For each of the 11 films that contain titanium below, the density of states near the Fermi level and work function were calculated with PBEsol, using Quantum ESPRESSO.

| crystal | crystal structure | film | DOS within 0.2 eV of the Fermi level (states/eV per atom) | work function (eV) |
|---|---|---|---|---|
| Ti2Ta2Nb2C3(001) | C2/m | 14.5 Å | 0.68 | 4.5 |
| TiAlCoCu(110) | P4mm | 9.9 Å | 0.78 | 4.3 |
| Ti2NbSi3(100) | – | 11 Å, Nb at the surface | 0.60 | 3.9 |
| TiNi4Si2Ge(100) | – | 9 Å, Ti at the surface | 0.51 | 3.8 |
| TiVSi2(100) | Immm | 3.4 Å | 0.97 | 3.8 |
| TiCu(11-20) | WC type | 4.0 Å | 1.26 | 3.7 |
| ZrTiSi4(001) | – | 8 Å, Zr at the surface | 0.56 | 3.5 |
| ZrTi5N6(100) | C2/m | 12.8 Å | 0.42 | 3.1 |
| Zr2Ti2CrN5(010) | Immm | 8.7 Å | 0.38 | 3.0 |
| HfTi2N2O(110) | I4mm | 4.3 Å | 0.51 | 2.7 |
| HfTiN2(010) | Pmmn | 6.6 Å | 0.34 | 2.5 |

The work function and the density of states near the Fermi level tend to go up and down together across the table. Compare TiCu(11-20) and Ti2Ta2Nb2C3(001): the density of states near the Fermi level is higher for TiCu(11-20) (1.26 states/eV per atom as opposed to 0.68 states/eV per atom), yet the work function of TiCu(11-20) is smaller, at 3.7 eV against 4.5 eV. Averaged over the 4 crystals that contain nitrogen, the density of states near the Fermi level is 0.41 states/eV per atom, compared with 0.77 states/eV per atom for the others.